The following table holds calculated values of the minimum optical phonon frequency and transverse speed of sound for 10 crystals of space group R-3m. The calculations were done with SevenNet-l3i5 in SevenNet 0.13.0.

| crystal | min. optical phonon at Γ (cm⁻¹) | transverse speed of sound (km/s) |
|---|---|---|
| Ir3Sn2S2 | -53 | 1.8 |
| Li4NbZn3O8 | -39 | 2.5 |
| ScAlSiO | -120 | 3.1 |
| Na4LiF5 | 76 | 3.1 |
| Zr4SiO10 | -426 | 3.1 |
| FeNi2Pt | 77 | 2.5 |
| Al4CoIr2 | 69 | 2.2 |
| Al2Cu3Ru3 | 68 | 1.8 |
| Ti4AlN5 | 117 | 5.3 |
| Ge2SeS | -108 | 2.5 |

When the crystals are compared by minimum optical phonon frequency and by transverse speed of sound, no clear connection between the two is found. Of all crystals listed, Ti4AlN5 has the highest minimum optical phonon frequency, at 117 cm⁻¹, and Zr4SiO10 the lowest, at -426 cm⁻¹. A remark on the phonon table: imaginary frequencies are shown as negative numbers. Such a frequency is taken to mean that the structure is not stable as it stands.